### Table of formation energy and mean nearest-neighbour distance for crystals of space group P6_3/mcm

The formation energy and mean nearest-neighbour distance were calculated for 10 crystals of space group P6_3/mcm. The method is PET-MAD-S 1.6. The program is UPET.

| crystal | formation energy (eV/atom) | mean nearest-neighbour distance (Å) |
|---|---|---|
| Zr5CdPb3 | -0.3662 | 2.966 |
| Zr5Bi4 | -0.4154 | 2.990 |
| Zr5ZnPb3 | -0.4529 | 2.885 |
| Zr5AlSn3 | -0.6738 | 2.881 |
| La5Pb3 | -0.7458 | 3.318 |
| Y5Si3C | -0.7499 | 2.785 |
| Zr5Sb4 | -0.7920 | 2.923 |
| La5Sn3 | -0.8231 | 3.294 |
| La5Sb3 | -1.1266 | 3.259 |
| Zr5As4 | -1.1549 | 2.756 |

The formation energy varies without a clear pattern as the mean nearest-neighbour distance changes. Consider Zr5As4 -1.1549 eV/atom, Zr5Sb4 -0.7920 eV/atom, Zr5Bi4 -0.4154 eV/atom. One element goes down a group from each crystal to the next. The formation energy rises every time.